Birefringence and effective electron mass of crystals that contain oxygen

These 16 crystals that contain oxygen are listed with their birefringence and effective electron mass, which we calculated with PBEsol in VASP.

```json
[
  {"crystal": "Mg4SiGeO8", "structure": "P3m1", "birefringence, extraordinary less ordinary index": 0.05, "electron mass (mₑ)": 0.407},
  {"crystal": "LaGaO3", "structure": "R-3c", "birefringence, extraordinary less ordinary index": -0.06, "electron mass (mₑ)": 0.501},
  {"crystal": "LaAlO3", "structure": "R-3c", "birefringence, extraordinary less ordinary index": -0.02, "electron mass (mₑ)": 0.792},
  {"crystal": "Mg3SeO6", "structure": "R-3", "birefringence, extraordinary less ordinary index": -0.03, "electron mass (mₑ)": 0.500},
  {"crystal": "Na8S3O", "structure": "Pm-3m", "birefringence, extraordinary less ordinary index": 0.00, "electron mass (mₑ)": 0.291},
  {"crystal": "SrZrO3", "structure": "cubic perovskite", "birefringence, extraordinary less ordinary index": 0.00, "electron mass (mₑ)": 0.485},
  {"crystal": "Ba2MgSO6", "structure": "Fm-3m", "birefringence, extraordinary less ordinary index": 0.00, "electron mass (mₑ)": 0.351},
  {"crystal": "Rb2O", "structure": "antifluorite", "birefringence, extraordinary less ordinary index": 0.00, "electron mass (mₑ)": 0.339},
  {"crystal": "MgWO4", "structure": "I4_1/amd", "birefringence, extraordinary less ordinary index": 0.03, "electron mass (mₑ)": 1.623},
  {"crystal": "NaTaO3", "structure": "Fd-3m", "birefringence, extraordinary less ordinary index": 0.00, "electron mass (mₑ)": 0.569},
  {"crystal": "Ga2CdO4", "structure": "spinel", "birefringence, extraordinary less ordinary index": 0.00, "electron mass (mₑ)": 0.194},
  {"crystal": "YTaSiGeO8", "structure": "I-4m2", "birefringence, extraordinary less ordinary index": 0.14, "electron mass (mₑ)": 1.640},
  {"crystal": "Y2AlGaO6", "structure": "R-3", "birefringence, extraordinary less ordinary index": -0.07, "electron mass (mₑ)": 1.844},
  {"crystal": "Ba2ZrSnO6", "structure": "Fm-3m", "birefringence, extraordinary less ordinary index": 0.00, "electron mass (mₑ)": 0.457},
  {"crystal": "BaSrScNbO6", "structure": "R3", "birefringence, extraordinary less ordinary index": -0.01, "electron mass (mₑ)": 0.678},
  {"crystal": "SrLi2Ta2O7", "structure": "I4/mmm", "birefringence, extraordinary less ordinary index": -0.10, "electron mass (mₑ)": 0.411}
]
```

Knowing the birefringence here tells you little about the effective electron mass. Averaged over the 3 crystals that contain gallium, the birefringence is -0.04, against 0.00 for the rest. The highest birefringence belongs to YTaSiGeO8, at 0.14, and the lowest birefringence to SrLi2Ta2O7, at -0.10.